Computed density, formation energy and mean nearest-neighbour distance for crystals of space group Pm

Using VASP at the PBEsol level, I obtained the density, formation energy and mean nearest-neighbour distance for 12 crystals of space group Pm, as tabulated below. Unlike the other columns, the mean atomic mass requires no calculation and is derived from the formula alone.

| crystal | density (g/cm³) | formation energy (eV/atom) | mean nearest-neighbour distance (Å) | mean atomic mass (u) |
|---|---|---|---|---|
| WSiO5 | 5.12 | -2.24 | 1.7402 | 41.7 |
| Si8GeSnC6 | 4.00 | 0.17 | 1.9593 | 30.5 |
| Sc4AlInN6 | 5.11 | -1.52 | 2.1874 | 33.8 |
| Co2PtIrSi4 | 9.87 | -0.70 | 2.3164 | 77.2 |
| TiV3Co4Si4 | 6.38 | -0.72 | 2.3220 | 45.7 |
| Lu4S3O3 | 8.06 | -2.78 | 2.3222 | 84.4 |
| ZrNi2PdSi4 | 6.33 | -0.55 | 2.3655 | 53.4 |
| Ti5NiPd2Si8 | 5.41 | -0.63 | 2.4479 | 46.0 |
| Zn2Cd2Te2SeS | 5.52 | -0.47 | 2.5263 | 90.2 |
| GaIn2SbAsP | 5.32 | -0.12 | 2.5380 | 87.8 |
| Cd3Pd3As2 | 9.17 | -0.22 | 2.5930 | 100.8 |
| TaWTe3Se | 9.48 | -0.30 | 2.6968 | 137.8 |

I observe a tendency for the mean atomic mass to increase along with the mean nearest-neighbour distance, with some exceptions. Compare Ti5NiPd2Si8 and Co2PtIrSi4. The mean nearest-neighbour distance of Ti5NiPd2Si8 is larger (2.4479 Å against 2.3164 Å), but its mean atomic mass is lower (46.0 u against 77.2 u), contrary to the tendency. In terms of mean nearest-neighbour distance, TaWTe3Se (2.6968 Å) and WSiO5 (1.7402 Å) mark the two ends of the set.